## A table of elastic constant C44, shear modulus and Poisson's ratio for crystals that contain phosphorus

For this exercise we took 12 crystals that contain phosphorus and calculated their elastic constant C44, shear modulus and Poisson's ratio with SevenNet-0, using SevenNet 0.13.0. The results are in the table. We did not calculate the mean atomic mass. It came straight from the formula of each crystal.

\begin{tabular}{lrrrrr}
\hline
crystal & structure & C44 (GPa) & shear modulus (GPa) & mean atomic mass (u) & Poisson's ratio \\
\hline
Nb6PC5 & P-31m & 68.5 & 39.73 & 54.04 & 0.4179 \\
AlMo4P2C & P-3m1 & 49.5 & 48.44 & 60.59 & 0.3895 \\
FeCo2MoP2 & P-62m & 59.7 & 44.60 & 55.27 & 0.3859 \\
MoP & WC type & 102.7 & 69.63 & 63.46 & 0.3645 \\
AlBPN & P3m1 & 33.2 & 41.77 & 20.69 & 0.3491 \\
Al2Ga3InP6 & P3m1 & 25.0 & 28.77 & 46.98 & 0.3239 \\
AlGa2PN2 & I-4m2 & 54.6 & 43.83 & 37.57 & 0.3224 \\
Ga5InP6 & R3 & 27.6 & 30.44 & 54.11 & 0.3158 \\
GaIn2As2P & P3m1 & 18.3 & 21.55 & 80.03 & 0.3112 \\
GaIn2As2P & I-4m2 & 25.9 & 23.37 & 80.03 & 0.3060 \\
In5As2P3 & I-4m2 & 26.8 & 24.55 & 81.69 & 0.2977 \\
Sr3BPO3 & P6\_3/mmc & 28.1 & 28.94 & 44.08 & 0.2546 \\
\hline
\end{tabular}

The shear modulus was highest for MoP at 69.63 GPa and lowest for GaIn2As2P (P3m1) at 21.55 GPa. As a rule, a higher elastic constant C44 went along with a higher shear modulus in this table. The rule was a tendency, and it had exceptions. The trend breaks for Nb6PC5 and AlMo4P2C. Although the elastic constant C44 of Nb6PC5 is higher (68.5 GPa, compared with 49.5 GPa for AlMo4P2C), the shear modulus of Nb6PC5 is lower (39.73 GPa, compared with 48.44 GPa). The mean shear modulus was 54.22 GPa for the 3 crystals that contain molybdenum and 31.44 GPa for all the others.